Density of states near the Fermi level and work function across films with (10-10) faces

The table lists density of states near the Fermi level and work function for 9 films with (10-10) faces, all computed with r2SCAN in VASP. Geometries come from an earlier relaxation with PBEsol.

| crystal | crystal structure | film | DOS within 0.2 eV of the Fermi level (states/eV per atom) | work function (eV) |
|---|---|---|---|---|
| ZrHfN2(10-10) | R-3m | 5.5 Å | 0.360 | 3.882 |
| NiRu(10-10) | R-3m | 3.7 Å | 1.877 | 4.706 |
| Nb2C(10-10) | CdI2 type | 13.5 Å | 0.537 | 3.237 |
| ZrN(10-10) | – | 8 Å, N at the surface | 0.373 | 4.003 |
| LaInPd2(10-10) | P6_3/mmc | 4.0 Å | 0.690 | 3.151 |
| ZrRu2(10-10) | P6_3/mmc | 4.4 Å | 1.288 | 3.773 |
| Al3CoNi2(10-10) | P-3m1 | 10.5 Å | 0.631 | 4.464 |
| MnSb(10-10) | – | 10 Å, Sb at the surface | 0.393 | 4.673 |
| NbMo2(10-10) | – | 12 Å, Mo at the surface | 0.665 | 3.938 |

In this set, the work function shows no clear trend with the density of states near the Fermi level.